The table lists the calculated Young's modulus, mean nearest-neighbour distance and longitudinal speed of sound of 10 crystals of space group C2/c. All values were obtained with PET-OMat-S in UPET 0.3.1.

```
crystal   Young's modulus (GPa)  mean nearest-neighbour distance (Å)  longitudinal speed of sound (km/s)
ZrTi2N3                  333.91                               2.1415                                8.36
Co4B3                    257.28                               1.9600                                7.11
PtP2                     169.38                               2.2610                                5.08
AgAuPt                    95.00                               2.8333                                3.43
LiAgPtH2                  73.04                               1.8489                                3.37
Rb3GaP2                   11.09                               2.8170                                2.59
Hg2As3I                   32.47                               2.6649                                2.52
KFeTe2                    13.84                               2.8028                                2.16
RbFeTe2                   13.93                               2.8421                                2.06
CsFeTe2                   10.22                               2.8813                                1.77
```

Where the longitudinal speed of sound is higher, the mean nearest-neighbour distance is mostly smaller. One deviation from the trend is found when AgAuPt is compared with Hg2As3I: with a higher longitudinal speed of sound (3.43 km/s against 2.52 km/s), AgAuPt nevertheless has a mean nearest-neighbour distance that is larger (2.8333 Å against 2.6649 Å).

The mean nearest-neighbour distance ranges from 1.8489 Å for LiAgPtH2 to 2.8813 Å for CsFeTe2. Descending the group in the series KFeTe2 2.8028 Å, RbFeTe2 2.8421 Å, CsFeTe2 2.8813 Å leads to a higher mean nearest-neighbour distance at every step.